For 11 crystals of two elements, we calculated the Fermi velocity, density and mean nearest-neighbour distance with optB88-vdW in VASP, and the results are gathered in the table below.

```json
[
  {"crystal": "MgAu (CsCl type)", "mean Fermi velocity (×10⁵ m/s)": 13.443, "density (g/cm³)": 10.309, "mean nearest-neighbour distance (Å)": 2.8501},
  {"crystal": "AlAg (I4_1/amd)", "mean Fermi velocity (×10⁵ m/s)": 10.446, "density (g/cm³)": 6.571, "mean nearest-neighbour distance (Å)": 2.8638},
  {"crystal": "LiAg (I4_1/amd)", "mean Fermi velocity (×10⁵ m/s)": 8.601, "density (g/cm³)": 5.901, "mean nearest-neighbour distance (Å)": 2.7856},
  {"crystal": "PtB (P6_3/mmc)", "mean Fermi velocity (×10⁵ m/s)": 5.965, "density (g/cm³)": 14.857, "mean nearest-neighbour distance (Å)": 1.9908},
  {"crystal": "CdTe (rock salt)", "mean Fermi velocity (×10⁵ m/s)": 5.400, "density (g/cm³)": 6.944, "mean nearest-neighbour distance (Å)": 3.0616},
  {"crystal": "TiMo (Cmmm)", "mean Fermi velocity (×10⁵ m/s)": 4.612, "density (g/cm³)": 7.545, "mean nearest-neighbour distance (Å)": 2.6550},
  {"crystal": "Cr2Al (I4/mmm)", "mean Fermi velocity (×10⁵ m/s)": 2.759, "density (g/cm³)": 5.812, "mean nearest-neighbour distance (Å)": 2.4496},
  {"crystal": "TiAg (I4_1/amd)", "mean Fermi velocity (×10⁵ m/s)": 2.737, "density (g/cm³)": 7.491, "mean nearest-neighbour distance (Å)": 2.8890},
  {"crystal": "ZrTe (WC type)", "mean Fermi velocity (×10⁵ m/s)": 2.645, "density (g/cm³)": 7.444, "mean nearest-neighbour distance (Å)": 2.9358},
  {"crystal": "VN (wurtzite)", "mean Fermi velocity (×10⁵ m/s)": 2.166, "density (g/cm³)": 5.035, "mean nearest-neighbour distance (Å)": 1.8686},
  {"crystal": "Ni3Si (Cu3Au type)", "mean Fermi velocity (×10⁵ m/s)": 1.451, "density (g/cm³)": 7.854, "mean nearest-neighbour distance (Å)": 2.4805}
]
```

We find no clear connection between the Fermi velocity and the density in these crystals. For the density, the two extremes are PtB, at 14.857 g/cm³, and VN, at 5.035 g/cm³.